The 19 point defects in crystals that contain selenium in the table were treated with r2SCAN in the unnamed plane-wave code, and their maximum gap near the Fermi level, change in volume per atom and distance to the site's neighbours are given as calculated.

```
crystal,crystal structure,defect,max. gap near the Fermi level (eV),change in volume (%),mean distance to neighbours (Å)
Bi2SeO2,I4/mmm,"Ta-doped, cell of 25 atoms",1.28,4.9,1.94
Zn5Se2S3,I-4m2,"Al-doped, cell of 50 atoms",2.13,1.0,2.29
KFeSe2,C2/c,"Ni-doped, cell of 32 atoms",0.62,-0.7,2.32
Ga3CuP2Se2,P-4m2,12.5% Si,0.96,0.6,2.36
BeCd3Se2S2,Cmm2,"Cu-doped, cell of 32 atoms",1.46,1.1,2.36
GaAgSe2,I-42d,"S-doped, cell of 40 atoms",0.88,-0.8,2.42
SrYCuSe3,Cmcm,"Zn-doped, cell of 36 atoms",1.44,0.5,2.45
Zn3Ga2Se6,R3,"Li-doped, cell of 33 atoms",1.69,0.1,2.48
ZnCd3Te2Se2,P3m1,"Al-doped, cell of 32 atoms",0.42,1.3,2.52
MnGa2Se4,I-4,25% Ge,0.22,1.1,2.53
Ga2CuAgTe2Se2,C2,10% Zn,0.59,-0.3,2.54
Cd3SeS2,Imm2,"As-doped, cell of 30 atoms",1.04,0.7,2.59
Li2In2SeS3,C2,12.5% Sn,1.66,0.8,2.62
ZnCu2SiSe4,Pmn2_1,"Cd-doped, cell of 32 atoms",0.88,1.5,2.64
Ga2Se3,Cc,"I-doped, cell of 50 atoms",1.55,2.3,2.79
ScZrAgSe4,Imma,"Lu-doped, cell of 28 atoms",0.53,1.0,2.79
Cd2SeS,P-4m2,"I-doped, cell of 32 atoms",1.21,3.7,3.04
NaSbSe2,R-3m,"Br-doped, cell of 64 atoms",0.90,1.1,3.08
Sn2PbTeSe2,P2_1,"Au-doped, cell of 24 atoms",0.68,-1.4,3.12
```

The distance to the site's neighbours and the maximum gap near the Fermi level show no clear relation in this table. Among these crystals, the distance to the site's neighbours is largest for Au-doped Sn2PbTeSe2 (3.12 Å) and smallest for Ta-doped Bi2SeO2 (1.94 Å).